### Maximum atomic spin moment, outward shift of the neighbours and defect formation energy for point defects in crystals that contain sulfur: calculated values

The following table holds calculated values of the maximum atomic spin moment, outward shift of the neighbours and defect formation energy for 11 point defects in crystals that contain sulfur. The calculations were done with rev-vdW-DF2 in VASP.

\begin{tabular}{lrrrrr}
\hline
crystal & crystal structure & defect & max. spin moment of an atom (μB) & mean outward shift of neighbours (Å) & defect formation energy (eV) \\
\hline
MnNiP2S6 & C2 & S vacancy (site 2 of 3), cell of 29 atoms & 4.1 & -0.199 & 1.17 \\
MoSeS & P-6m2 & Mo-on-S antisite, cell of 24 atoms & 1.7 & -0.056 & 5.25 \\
WMo2Se2S4 & P3m1 & Mo-on-Se antisite (next to 3 Mo), cell of 36 atoms & 1.6 & -0.062 & 4.62 \\
Mo2TeSeS2 & P3m1 & Mo-on-Se antisite, cell of 24 atoms & 1.6 & -0.055 & 4.94 \\
W3Se2S4 & Cm & W-on-Se antisite (site 2 of 2), cell of 27 atoms & 1.3 & -0.033 & 5.68 \\
NiPS3 & C2/m & P vacancy, cell of 29 atoms & 0.8 & -0.399 & 0.66 \\
VMoSe2S2 & P-6m2 & V-on-Mo antisite, cell of 24 atoms & 0.7 & -0.049 & 0.14 \\
Ni2SbPS6 & P31m & Sb-on-Ni antisite, cell of 30 atoms & 0.5 & 0.349 & 0.92 \\
BPS4 & I222 & P-on-S antisite, +2.4\% biaxial strain in the (001) plane, cell of 36 atoms & 0.3 & -0.009 & 1.83 \\
SbSI & Pnma & Sb-on-S antisite, cell of 24 atoms & 0.1 & 0.083 & 1.78 \\
SnPb4Te2S3 & R3m & Pb vacancy (site 2 of 4), cell of 29 atoms & 0.0 & 0.039 & 2.01 \\
\hline
\end{tabular}

- Where the outward shift of the neighbours is larger, the maximum atomic spin moment is mostly smaller.
- This does not hold for the Mo-on-S antisite in MoSeS and the P vacancy in NiPS3. The outward shift of the neighbours of the Mo-on-S antisite in MoSeS is larger (-0.056 Å against -0.399 Å), but its maximum atomic spin moment is larger, at 1.7 μB against 0.8 μB.
- The largest outward shift of the neighbours in the table is found for the Sb-on-Ni antisite in Ni2SbPS6 (0.349 Å), and the smallest for the P vacancy in NiPS3 (-0.399 Å).

The energies listed are for neutral defects, where atoms are exchanged with the pure elements.